# Minimum direct gap, density and lattice parameter a for a set of crystals of space group Imm2

The following table contains the minimum direct gap, density and lattice parameter a of 6 crystals of space group Imm2. All values are calculated, using PW91 in GPAW 26.7.0.

| crystal | minimum direct gap (eV) | density (g/cm³) | a (Å) |
|---|---|---|---|
| Al2GaP3 | 1.955 | 2.86 | 3.9030 |
| AlGaInP3 | 1.335 | 3.72 | 3.9961 |
| Si2Ge | 1.081 | 3.32 | 3.9365 |
| TaNbN2 | 0.654 | 11.49 | 2.9098 |
| Ga3As2P | 0.508 | 4.70 | 4.0208 |
| AlGaInAs3 | 0.276 | 4.75 | 4.1552 |

There is a general tendency for the density to be lower in crystals whose minimum direct gap is larger. AlGaInP3 and Si2Ge run against this tendency. AlGaInP3 has the larger minimum direct gap of the two (1.335 eV against 1.081 eV), yet its density is higher (3.72 g/cm³ against 3.32 g/cm³). Taking the 3 crystals that contain phosphorus as a group gives a mean density of 3.76 g/cm³, compared with 6.52 g/cm³ for the rest of the table. The density ranges from 2.86 g/cm³ for Al2GaP3 to 11.49 g/cm³ for TaNbN2.